### Computed substitution energy and density of states near the Fermi level of point defects in crystals that contain titanium

Here we have 9 point defects in crystals that contain titanium, and for each of them the substitution energy and density of states near the Fermi level as calculated with PBE. The calculations were run in GPAW 26.7.0.

| crystal | crystal structure | defect | substitution energy (eV) | DOS within 0.4 eV of the Fermi level (states/eV per atom) |
|---|---|---|---|---|
| ScTi3N4 | Pm-3m | In-doped, cell of 32 atoms | 5.38 | 0.374 |
| TiCrO4 | Cmmm | In-doped, cell of 24 atoms | 5.64 | 0.339 |
| TiNbGe4 | Amm2 | Mg-doped, cell of 30 atoms | 1.65 | 0.476 |
| Ti4Al3Ga | Pmmm | Nb-doped, cell of 32 atoms | 0.18 | 0.830 |
| TiSi | Pnma | Al-doped, cell of 32 atoms | 0.88 | 0.440 |
| TiIrO4 | Pmmm | P-doped, cell of 24 atoms | 5.68 | 0.329 |
| Ti3CN2 | P-3m1 | F-doped, cell of 24 atoms | -0.56 | 0.380 |
| TiAl2 | I4_1/amd | Pb-doped, cell of 24 atoms | 1.59 | 0.489 |
| Ti3Ir | Pm-3n | Pt-doped, cell of 32 atoms | -0.29 | 1.307 |

Of all the crystals listed, Pt-doped Ti3Ir has the highest density of states near the Fermi level (1.307 states/eV per atom) and P-doped TiIrO4 the lowest (0.329 states/eV per atom). The substitution energy and the density of states near the Fermi level tend to run against each other. Where the substitution energy is higher, the density of states near the Fermi level is mostly lower. One exception is Pb-doped TiAl2 compared with F-doped Ti3CN2. Although the substitution energy of Pb-doped TiAl2 is higher, at 1.59 eV against -0.56 eV, its density of states near the Fermi level of 0.489 states/eV per atom is higher than the 0.380 states/eV per atom of F-doped Ti3CN2.

Here the defects are neutral, and the energies refer to exchange of atoms with the pure elements.